## Calculated mean nearest-neighbour distance and lattice parameter c of crystals of space group P-6m2 that contain hydrogen

The table below lists the mean nearest-neighbour distance and lattice parameter c of 6 crystals of space group P-6m2 that contain hydrogen, all of which were calculated with PBEsol in GPAW.

| crystal | mean nearest-neighbour distance (Å) | c (Å) |
|---|---|---|
| SrScGeH | 2.43 | 4.433 |
| BaYSiH | 2.58 | 4.734 |
| BaScGeH | 2.51 | 4.615 |
| KCdHCO3 | 1.65 | 3.821 |
| YHSe | 2.43 | 3.846 |
| BaScSiH | 2.50 | 4.590 |

The lattice parameter c ranges from 3.821 Å for KCdHCO3 up to 4.734 Å for BaYSiH. Looking across the table, the lattice parameter c and the mean nearest-neighbour distance mostly move together, so that a larger lattice parameter c usually comes with a larger mean nearest-neighbour distance.